We calculated the band gaps of 12 crystals of space group P4/mmm with HSE06@PBE, running the calculations in GPAW 26.7.0. The table gathers the results. The geometry of each crystal comes from an earlier relaxation with PBEsol, a separate method. One column needs no calculation at all: the mean atomic mass comes straight from the formula.

```
crystal	mean atomic mass (u)	band gap (eV)
Ba2SeS	96.4	2.803
RbKCd2F6	46.3	5.044
Li5GaTeN2	28.9	1.283
CsKPb2Br6	106.6	2.126
SrZr2SnO6	48.5	4.198
KYZr2O6	40.6	4.619
CaZr2SnO6	43.7	4.046
BaZr2SnO6	53.4	4.253
SrLi2TaNbO7	40.6	3.556
LaTa2TlO7	74.3	3.807
CsZr2BiO6	62.0	3.519
Li4SO	12.6	3.763
```

Start by finding the ends of the range. RbKCd2F6 has the largest band gap in the table, 5.044 eV, and Li5GaTeN2 has the smallest band gap, 1.283 eV. Knowing the mean atomic mass of a crystal in this table tells you little about its band gap.

Averaged over the 8 crystals that contain oxygen, the band gap is 3.970 eV, compared with 2.814 eV for the remaining crystals. In CaZr2SnO6 4.046 eV, SrZr2SnO6 4.198 eV, BaZr2SnO6 4.253 eV, a single element is replaced by the next one down its group each time, and the band gap goes up with each replacement.